# Results for magnesium vacancies: density of states near the Fermi level and outward shift of the neighbours

This page collects calculated density of states near the Fermi level and outward shift of the neighbours for 11 magnesium vacancies. The calculations used PBEsol as implemented in the unnamed code.

| crystal | crystal structure | defect | DOS within 0.4 eV of the Fermi level (states/eV per atom) | mean outward shift of neighbours (Å) |
|---|---|---|---|---|
| LaMgGa | P-62m | Mg vacancy, cell of 26 atoms | 0.588 | -0.01 |
| Mg2BiO4 | spinel | Mg vacancy, cell of 27 atoms | 0.190 | 0.21 |
| Li2Mg2BiAs | Pmm2 | Mg vacancy (11-fold site), cell of 35 atoms | 0.179 | -0.02 |
| Mg6GaSb | Pmm2 | Mg vacancy (site 4 of 4), cell of 31 atoms | 0.449 | -0.06 |
| Mg4Pd3 | R-3 | Mg vacancy (next to 2 Mg and 6 Pd), cell of 27 atoms | 0.396 | -0.31 |
| CaMg2 | P6_3/mmc | Mg vacancy (12-fold site), cell of 35 atoms | 0.674 | 0.00 |
| LaMg7 | P4/mmm | Mg vacancy (site 2 of 4), +2% biaxial strain in the (001) plane, cell of 63 atoms | 0.568 | 0.00 |
| Mg3MnZn2O6 | P3m1 | Mg vacancy (site 1 of 3), cell of 35 atoms | 0.116 | 0.15 |
| Mg2Ga3Ru | R-3m | Mg vacancy, cell of 23 atoms | 0.416 | -0.02 |
| K2Mg3Ga3 | R3m | Mg vacancy (next to 4 Ga and 4 K), cell of 31 atoms | 0.333 | -0.13 |
| LiMg14Sn | Amm2 | Mg vacancy (site 6 of 7), cell of 31 atoms | 0.397 | -0.04 |

At the two ends of the density of states near the Fermi level range are the Mg vacancy in CaMg2, with 0.674 states/eV per atom, and the Mg vacancy in Mg3MnZn2O6, with 0.116 states/eV per atom. The outward shift of the neighbours varies without a clear pattern when the crystals are ordered by density of states near the Fermi level. The Mg vacancy in Mg4Pd3 and the Mg vacancy in LiMg14Sn are almost equal in density of states near the Fermi level, 0.396 states/eV per atom and 0.397 states/eV per atom, while the outward shift of the neighbours is -0.31 Å for the Mg vacancy in Mg4Pd3 and -0.04 Å for the Mg vacancy in LiMg14Sn.